## Table of densities of states near the Fermi level for crystals of two elements

Below are densities of states near the Fermi level of 14 crystals of two elements. We calculated them with FLEUR at the LDA (VWN) level. Structure relaxation was done separately, with PBE. Mean atomic masses were not calculated. They were taken from the formulas.

| crystal | structure | mean atomic mass (u) | DOS within 0.2 eV of the Fermi level (states/eV per atom) |
|---|---|---|---|
| Mg2Pb | antifluorite | 85.27 | 0.1 |
| Zn7Cu3 | C2 | 64.83 | 0.2 |
| NaGa4 | I4/mmm | 60.38 | 0.3 |
| NiGe | Pnma | 65.66 | 0.3 |
| Cu2As | P4/nmm | 67.34 | 0.4 |
| Ni3S2 | R32 | 48.04 | 0.4 |
| AlIn3 | P-6m2 | 92.86 | 0.5 |
| Tc2N | P6_3/mmc | 69.34 | 0.5 |
| LuAl5 | P6/mmm | 51.65 | 0.6 |
| Mo3B | Cmcm | 74.67 | 0.7 |
| Fe4C | Pm-3m | 47.08 | 1.1 |
| LuTi5 | P6/mmm | 69.05 | 2.0 |
| ScHf | Cmmm | 111.72 | 2.0 |
| Ti7Nb | Im-3m | 53.50 | 2.2 |

The table shows no clear link between mean atomic mass and density of states near the Fermi level. Tc2N has a mean atomic mass of 69.34 u and LuTi5 one of 69.05 u. Their density of states near the Fermi level values, 0.5 states/eV per atom and 2.0 states/eV per atom, lie well apart.